The entries of the following table give the longitudinal speed of sound, band gap and volume per atom of 11 crystals of three elements, as computed with PBE in SIESTA.

```
crystal     structure  longitudinal speed of sound (km/s)  band gap (eV)  volume per atom (Å³)
Si4SnC5         I-4m2                                9.68            1.1                11.696
Sc3InN4         Pm-3m                                8.18            0.5                12.029
LiRuN          P6_3mc                                5.22            0.2                12.828
Cd2SnO4        spinel                                5.13            0.0                14.675
NbNiSi   half-Heusler                                6.57            0.0                15.290
TiTaRu2       Heusler                                5.36            0.0                15.401
LuMgZn2       Heusler                                4.44            0.0                18.685
Li2MgSb        P4/mmm                                4.87            0.0                19.942
Mg3GaP          Pm-3m                                5.19            0.0                23.585
ZnHgSe2          P3m1                                3.33            0.0                27.893
BaSnS2           R-3m                                4.26            1.4                29.650
```

Sorting the crystals by volume per atom reveals a general tendency for the longitudinal speed of sound to be lower where the volume per atom is larger. The trend does not hold for every pair. For NbNiSi the volume per atom is 15.290 Å³, larger than the 12.828 Å³ of LiRuN, but the longitudinal speed of sound of NbNiSi is 6.57 km/s, which is higher than the 5.22 km/s found for LiRuN. Of the crystals listed, Si4SnC5 has the highest longitudinal speed of sound (9.68 km/s), while the lowest longitudinal speed of sound belongs to ZnHgSe2 (3.33 km/s).